The density of states near the Fermi level and mean nearest-neighbour distance given here for 7 crystals of space group P4/mmm were obtained by calculation, with PBE as the method and GPAW as the code.

\begin{tabular}{lrr}
\hline
crystal & DOS within 0.2 eV of the Fermi level (states/eV per atom) & mean nearest-neighbour distance (Å) \\
\hline
Ba2TaSnO6 & 0.10 & 2.2312 \\
CaRuSeO2 & 0.57 & 2.2569 \\
NbVN2 & 0.71 & 2.1419 \\
MgAlHC & 0.11 & 2.1510 \\
CaCuO2 & 0.18 & 2.0890 \\
TaNbN2 & 0.41 & 2.2057 \\
AlInNi2 & 0.45 & 2.6265 \\
\hline
\end{tabular}

The density of states near the Fermi level gives little indication of the mean nearest-neighbour distance here, since the two do not follow each other in any clear way.